For 13 point defects in crystals that contain bismuth, the maximum gap near the Fermi level and defect formation energy were calculated with PBE+D3(BJ), using VASP. The values are given in the table below.

```
crystal       crystal structure                                                                       defect  max. gap near the Fermi level (eV)  defect formation energy (eV)
BiSbN2F2                   C2/c                                                 Sb vacancy, cell of 23 atoms                                1.00                          7.84
LiBiBr2Cl2                 Cmmm                                          Br-on-Cl antisite, cell of 24 atoms                                2.29                          0.29
Bi3SbTe4Se2                 R3m                                   Se vacancy (site 2 of 2), cell of 29 atoms                                0.27                          1.75
BiSbTeSe2                   R3m                                                 Te vacancy, cell of 34 atoms                                0.41                          1.82
BiSb3Te3S3                  R3m                                             S interstitial, cell of 31 atoms                                0.38                          0.78
BiSbS3                   P2_1/m                                            Li interstitial, cell of 31 atoms                                0.42                         −1.22
BiSb3Te6                    R3m                                   Sb vacancy (site 1 of 3), cell of 29 atoms                                0.33                          1.71
Bi2Sb2Se3S3                 R3m                             Sb-on-S antisite (site 2 of 3), cell of 30 atoms                                0.25                          1.08
Bi2SeO5                    Aem2                                    O vacancy (site 4 of 6), cell of 31 atoms                                1.56                          2.57
BiTeCl                   P6_3mc  Bi-on-Te antisite, −1% biaxial strain in the (0001) plane, cell of 24 atoms                                0.99                          1.40
Bi4Te3S3                   C2/m                                   Bi vacancy (site 1 of 2), cell of 29 atoms                                0.25                          2.38
Bi2Sb2Te3Se3                R3m                                   Se vacancy (site 2 of 3), cell of 29 atoms                                0.27                          2.07
Bi2SO5                     Aem2                                             O interstitial, cell of 33 atoms                                2.03                          0.87
```

For the 8 crystals that contain antimony, the mean maximum gap near the Fermi level is 0.42 eV. For the remaining crystals it is 1.42 eV. The defect formation energy and the maximum gap near the Fermi level do not appear to be related in any clear way here. The energies listed apply to neutral defects, where atoms are exchanged with the pure elements.